Listed below are 6 films that contain silicon together with their ionisation energy, band gap and electron affinity, as calculated with PBE+D4 in VASP 6.6.1. These calculations start from structures previously relaxed with PBEsol.

| crystal | crystal structure | film | ionisation energy (eV) | band gap (eV) | electron affinity (eV) |
|---|---|---|---|---|---|
| SrCaSi(010) | Pnma | 9.8 Å | 2.87 | 0.327 | 2.5 |
| CaAl2Si2(11-20) | P-3m1 | 8.3 Å | 3.89 | 0.387 | 3.5 |
| SrAl2Si2(11-20) | P-3m1 | 8.4 Å | 3.64 | 0.430 | 3.2 |
| SiC(10-10) | wurtzite | 8.0 Å, H-capped | 5.00 | 2.958 | 2.0 |
| Si2N2O(110) | Cmc2_1 | 9.4 Å | 6.68 | 3.640 | 3.0 |
| SiO2(0001) | P3_221 | 9.1 Å | 8.36 | 3.738 | 4.6 |

Of the crystals in the table, SiO2(0001) has the highest ionisation energy, at 8.36 eV, and SrCaSi(010) the lowest, at 2.87 eV. There is a general tendency for the ionisation energy to be higher where the band gap is larger. Compare SrAl2Si2(11-20) with CaAl2Si2(11-20). Although SrAl2Si2(11-20) has the larger band gap (0.430 eV versus 0.387 eV), its ionisation energy of 3.64 eV is lower than that of CaAl2Si2(11-20), which is 3.89 eV.